Below we give the effective electron mass and effective hole mass for 8 sheets that contain selenium, as calculated with PBE+D3(BJ) in Quantum ESPRESSO.

| crystal | form | electron mass (mₑ) | hole mass (mₑ) |
|---|---|---|---|
| GaInTeSe | 2 layers | 0.119 | 0.22 |
| SnSe2 | single layer | 0.326 | 0.36 |
| SnSeS | 2 layers | 0.341 | 0.41 |
| Bi2Se3 | 2 layers | 0.103 | 0.43 |
| Bi2TeSe2 | 3 layers | 0.090 | 0.54 |
| Sb2Se3 | 2 layers | 0.189 | 0.78 |
| InSe | single layer | 0.183 | 3.60 |
| In8Se5S3 | 2 layers | 0.177 | 4.08 |

The entries do not reveal a consistent dependence of the effective electron mass on the effective hole mass. The largest effective electron mass belongs to SnSeS (0.341 mₑ) and the smallest effective electron mass to Bi2TeSe2 (0.090 mₑ).